### A table of band gap and transverse speed of sound for crystals of four elements

I ran PBEsol calculations in VASP for 7 crystals of four elements, and the table below gives the band gap and transverse speed of sound that came out of them.

```
crystal      structure  band gap (eV)  transverse speed of sound (km/s)
Cs3BiSbBr9        P3m1          2.080                              1.16
HfTiN2O           I4mm          0.948                              2.73
ZrCdAu6Se6          R3          0.438                              0.96
Al3GaSb2As2       Cmm2          0.387                              2.78
GaAu2BiO4        P-3m1          0.250                              1.63
CsZn4Sb2As      P4/mmm          0.000                              1.51
Al3Ga3Sb5As       P3m1          0.000                              2.49
```

As far as this table goes, the band gap shows no clear dependence on the transverse speed of sound. If you separate out the 3 crystals that contain arsenic, their mean band gap is 0.129 eV, against 0.929 eV for the remaining ones.